For this exercise we took 10 crystals that contain fluorine and calculated their density, mean nearest-neighbour distance and band gap with LDA, using CP2K. The results are in the table.

```
crystal	structure	density (g/cm³)	mean nearest-neighbour distance (Å)	band gap (eV)
CsCaF3	cubic perovskite	4.39	2.40	7.2
Mg3CdF8	Cmmm	3.97	2.00	4.6
BiF3	Fm-3m	9.73	2.45	3.9
CdF2	fluorite	6.56	2.31	2.8
Cd3Br4F2	I4/mmm	4.43	2.40	1.6
ZrPbS2F2	P4mm	6.90	2.43	1.5
KAgF3	cubic perovskite	4.42	2.30	0.0
Sn2INF4	Pmmm	4.28	2.18	0.0
AgF	rock salt	7.57	2.41	0.0
MnInF4	P-43m	3.92	1.95	0.0
```

Looking down the density column, we found the largest value for BiF3 (9.73 g/cm³) and the smallest for MnInF4 (3.92 g/cm³). The mean nearest-neighbour distance and the density tended to move together. Crystals whose mean nearest-neighbour distance was larger mostly had a density that was higher. The trend breaks for CsCaF3 and CdF2. Although the mean nearest-neighbour distance of CsCaF3 is larger (2.40 Å, compared with 2.31 Å for CdF2), the density of CsCaF3 is lower (4.39 g/cm³, compared with 6.56 g/cm³). CsCaF3 and AgF had nearly the same mean nearest-neighbour distance (2.40 Å and 2.41 Å), but their density differed clearly: 4.39 g/cm³ against 7.57 g/cm³.